Below are the maximum shift of a host atom and density of states near the Fermi level of 9 cobalt vacancies in crystals that contain cobalt. We calculated them with r2SCAN, using the unnamed plane-wave code.

```
crystal   crystal structure                                      defect  max. shift of a host atom (Å)  DOS within 0.4 eV of the Fermi level (states/eV per atom)
Co2NiSi6             I4/mmm                Co vacancy, cell of 35 atoms                           0.09                                                       0.20
YIn5Co               P4/mmm                Co vacancy, cell of 27 atoms                           0.02                                                       0.42
CoSi2              fluorite                Co vacancy, cell of 23 atoms                           0.01                                                       0.32
KIn9Co2              P6/mmm                Co vacancy, cell of 23 atoms                           0.12                                                       0.34
TiCo6Mo               P-6m2  Co vacancy (site 1 of 2), cell of 23 atoms                           0.10                                                       1.01
TiCoSi                P-62m                Co vacancy, cell of 26 atoms                           0.10                                                       0.62
CoCuSn2               P-3m1                Co vacancy, cell of 35 atoms                           0.04                                                       0.58
Co3NiSi8               R-3m  Co vacancy (site 1 of 2), cell of 35 atoms                           0.11                                                       0.23
CoNi3Si8             P4/mmm                Co vacancy, cell of 47 atoms                           0.08                                                       0.22
```

Sorting by density of states near the Fermi level does not sort by maximum shift of a host atom. In this set they seem unrelated. The Co vacancy in KIn9Co2 has the largest maximum shift of a host atom in the table, at 0.12 Å. The Co vacancy in CoSi2 has the smallest maximum shift of a host atom, at 0.01 Å.